## Density and volume per atom of crystals of two elements: calculated values

The table lists the density and volume per atom of 17 crystals of two elements, which I calculated with TM in VASP. I list the mean atomic mass for reference. It comes from the formula, not from the calculations.

```
crystal    structure  density (g/cm³)  mean atomic mass (u)  volume per atom (Å³)
TaPt3     Cu3Au type            20.55                191.55                15.477
IrRu            C2/m            17.65                146.64                13.797
TaRu3     Cu3Au type            13.85                121.04                14.511
Ta3C2           R-3m            14.91                113.37                12.625
Pd3Ru     Cu3Au type            12.13                105.08                14.381
GaSb     zinc blende             5.55                 95.74                28.659
InN      zinc blende             6.82                 64.41                15.680
In2O3            R3m             6.78                 55.53                13.593
ReB3            R-3m            10.11                 54.66                 8.982
SnO2        fluorite             7.53                 50.24                11.076
ZrO2        P4_2/nmc             6.02                 41.07                11.333
Al5Ru         I4/mcm             4.03                 39.33                16.215
FeSi2       fluorite             4.91                 37.34                12.631
Li3Sb         I4/mmm             3.52                 35.65                16.791
TiSi2           Fddd             4.19                 34.68                13.751
MgS      zinc blende             2.09                 28.18                22.357
SiC      zinc blende             3.25                 20.05                10.249
```

Knowing the volume per atom of a crystal here says little about its density. For reference, the density in g/cm³ equals 1.6605 times the mean atomic mass in u, divided by the volume per atom in Å³. TaPt3 and InN have nearly the same volume per atom (15.477 Å³ and 15.680 Å³) but clearly different densities (20.55 g/cm³ and 6.82 g/cm³).